The table lists the volume per atom, formation energy and band gap of 7 crystals that contain oxygen, calculated with PBEsol in CP2K.

| crystal | structure | volume per atom (Å³) | formation energy (eV/atom) | band gap (eV) |
|---|---|---|---|---|
| Cd4SiSnO8 | F-43m | 13.030 | −1.47 | 0.4 |
| MoPbO4 | Cmmm | 14.622 | −1.49 | 0.2 |
| GeSnO4 | I-4m2 | 12.570 | −1.52 | 0.9 |
| WGeO4 | R-3m | 28.707 | −1.69 | 2.4 |
| AlGa3O6 | R3 | 9.568 | −2.17 | 3.0 |
| KLaTi2O6 | Pmm2 | 11.870 | −3.14 | 1.8 |
| LaYO3 | P3m1 | 14.835 | −3.48 | 4.0 |

Of the crystals listed, LaYO3 has the largest band gap (4.0 eV) and MoPbO4 the smallest (0.2 eV). As a tendency, the band gap is smaller for the crystals with a higher formation energy. Cd4SiSnO8 does not follow this tendency: its formation energy is higher than that of MoPbO4 (−1.47 eV/atom compared with −1.49 eV/atom), yet its band gap is larger (0.4 eV compared with 0.2 eV).